Results: defect formation energy and gap between filled and empty levels of tungsten vacancies

For 6 tungsten vacancies, we calculated the defect formation energy and gap between filled and empty levels with rVV10 in VASP, and the results are collected below.

```
crystal,crystal structure,defect,defect formation energy (eV),gap between filled and empty levels (eV)
WMoTe2S2,P-6m2,"W vacancy, −1.6% biaxial strain in the (0001) plane, cell of 23 atoms",1.38,0.00
WMoTe4,P-6m2,"W vacancy, cell of 23 atoms",1.92,0.00
WTeSe,Cm,"W vacancy (next to 2 Se and 4 Te), cell of 23 atoms",2.00,0.00
W4Te7Se,Pm,"W vacancy (site 1 of 4), cell of 23 atoms",2.06,0.05
WMoS4,P-3m1,"W vacancy, cell of 35 atoms",5.16,0.14
W3MoS8,P-6m2,"W vacancy (site 2 of 2), cell of 35 atoms",5.16,0.06
```

Broadly speaking, crystals whose defect formation energy is higher mostly have a larger gap between filled and empty levels too. The 3 crystals that contain sulfur have a mean gap between filled and empty levels of 0.07 eV, compared with 0.02 eV for the rest.

The defects carry no charge, and atoms are exchanged with the pure elements when computing their energies.